# Calculated outward shift of the neighbours and maximum gap near the Fermi level of point defects in crystals that contain aluminium

The table lists the outward shift of the neighbours and maximum gap near the Fermi level of 17 point defects in crystals that contain aluminium, calculated with PBEsol in VASP 6.6.1.

| crystal | crystal structure | defect | mean outward shift of neighbours (Å) | max. gap near the Fermi level (eV) |
|---|---|---|---|---|
| ScAlIn2O6 | P-6m2 | In-on-Al antisite, cell of 40 atoms | 0.177 | 2.0 |
| AlBN2 | P3m1 | N vacancy (1-fold site), cell of 35 atoms | 0.163 | 2.6 |
| InAlSb2 | Pmn2_1 | In-on-Al antisite, cell of 32 atoms | 0.120 | 0.4 |
| Al2TeSe | – | Te-on-Se antisite, sheet, cell of 36 atoms | 0.092 | 1.5 |
| Sc3Al2N5 | C2/m | N vacancy (site 1 of 3), cell of 29 atoms | 0.076 | 0.4 |
| Sc3AlN4 | R-3m | N vacancy (next to 3 Al and 3 Sc), cell of 31 atoms | 0.069 | 0.3 |
| AlN | wurtzite | N-on-Al antisite, cell of 36 atoms | 0.031 | 1.5 |
| Al2Ga2AsP3 | Pm | Al-on-Ga antisite (site 4 of 4), cell of 32 atoms | 0.003 | 1.2 |
| Al7GaN8 | Cm | N vacancy (site 5 of 8), cell of 31 atoms | −0.036 | 2.7 |
| AlGa3O6 | Cm | Al-on-Ga antisite (site 3 of 3), cell of 30 atoms | −0.061 | 2.7 |
| Al2GaInO6 | Cm | O vacancy (next to 1 Al and 2 Ga), cell of 29 atoms | −0.085 | 2.8 |
| GaAlN2 | Cm | N vacancy (site 1 of 6), cell of 35 atoms | −0.085 | 2.0 |
| Al3In2P5 | R3m | Al-on-In antisite (site 1 of 2), cell of 30 atoms | −0.135 | 1.2 |
| Al2GaInN4 | Pm | Al-on-In antisite, cell of 32 atoms | −0.199 | 2.1 |
| ScAl2In3N6 | Cm | Al-on-In antisite (site 3 of 3), cell of 36 atoms | −0.208 | 1.3 |
| AlInAs2 | R3m | As vacancy (next to 1 Al and 3 In), cell of 27 atoms | −0.276 | 0.8 |
| GaAlSb2 | R3m | Sb vacancy (next to 1 Al and 3 Ga), cell of 27 atoms | −0.319 | 0.2 |

Of the crystals listed, the O vacancy in Al2GaInO6 has the largest maximum gap near the Fermi level (2.8 eV) and the Sb vacancy in GaAlSb2 the smallest (0.2 eV). In this table the outward shift of the neighbours and the maximum gap near the Fermi level show no clear relation. Averaged over the 3 crystals that contain oxygen, the maximum gap near the Fermi level is 2.5 eV. Over the other crystals it is 1.3 eV.